For 10 crystals of four elements, band gap and effective hole mass were calculated with SIESTA 5.4.2 at the PBEsol level, and the results are collected below. Relaxation of the structures had been done with r2SCAN before this step. The mean atomic mass is not a calculated result but follows from the formula.

| crystal | structure | band gap (eV) | hole mass (mₑ) | mean atomic mass (u) |
|---|---|---|---|---|
| YSc3Al2O9 | P3m1 | 2.8 | 2.38 | 28.12 |
| Mg4Zn2CdO7 | C2/m | 1.6 | 1.22 | 32.31 |
| LiLaTi2O6 | I-42m | 2.0 | 2.21 | 33.76 |
| CaMg5W2O12 | P-1 | 2.6 | 2.52 | 36.06 |
| TiAl2PbO6 | R32 | 0.8 | 1.57 | 40.50 |
| Sc2AlIn2N5 | R3m | 0.9 | 0.57 | 41.66 |
| BaZrGa2O6 | P4/mmm | 1.5 | 1.15 | 46.40 |
| Sr2ScTaO6 | P4/mmm | 1.3 | 1.45 | 49.71 |
| Al6Sb4AsP | Pm | 0.6 | 0.20 | 62.90 |
| Cs2Tl2Br3Cl3 | Fmm2 | 0.6 | 0.53 | 102.06 |

On average, the band gap comes to 1.8 eV for the 7 crystals that contain oxygen, against 0.7 eV for the rest. With some exceptions, the crystals whose band gap is larger show a lower mean atomic mass. For CaMg5W2O12 and Mg4Zn2CdO7, things go the other way: CaMg5W2O12 leads in band gap with 2.6 eV against 1.6 eV, but its mean atomic mass is higher, at 36.06 u compared with 32.31 u. BaZrGa2O6 and TiAl2PbO6 also go against the tendency. Although the band gap of BaZrGa2O6 is larger (1.5 eV against 0.8 eV), its mean atomic mass of 46.40 u is higher than the 40.50 u found for TiAl2PbO6.